Maximum atomic spin moment and density of states near the Fermi level for a set of crystals that contain cobalt: calculated values

The table below lists the maximum atomic spin moment and density of states near the Fermi level of 9 crystals that contain cobalt, calculated with TPSS in VASP. All calculations were performed on structures that had been relaxed beforehand with r2SCAN. The mean atomic mass requires no calculation of the crystal, as it is fixed by the chemical formula. The calculations give no indication of whether each of these crystals can be produced. Some of them have so far been described only in theory.

```
crystal	structure	max. spin moment of an atom (μB)	mean atomic mass (u)	DOS within 0.2 eV of the Fermi level (states/eV per atom)
CoWPb2O6	Fm-3m	2.63	75.32	0.46
Ba2CoWO6	Fm-3m	2.61	61.34	0.49
La2TiCoO6	Fm-3m	2.57	48.06	0.51
Y3CoO6	P-62m	2.45	42.16	0.57
Co4PtGe	P-6m2	1.72	83.91	1.16
In2Co3Bi2	C2/m	1.46	117.77	0.71
CoCu2Sn	Heusler	1.36	76.18	0.65
CoNi2Ir3Si3	P3m1	0.99	93.03	0.66
CoNi2Pt3Si3	I-4m2	0.59	93.98	0.73
```

- The maximum atomic spin moment ranges from 0.59 μB for CoNi2Pt3Si3 to 2.63 μB for CoWPb2O6.
- Crystals with a higher density of states near the Fermi level tend to have a smaller maximum atomic spin moment, although the relation is not strict.
- The tendency does not hold for Co4PtGe and CoNi2Ir3Si3: with 1.16 states/eV per atom the density of states near the Fermi level of Co4PtGe is higher than the 0.66 states/eV per atom of CoNi2Ir3Si3, while the maximum atomic spin moment of Co4PtGe, 1.72 μB, is larger than that of CoNi2Ir3Si3, 0.99 μB.
- For the 4 crystals that contain oxygen, the maximum atomic spin moment averages 2.56 μB. The corresponding figure for the other crystals is 1.22 μB.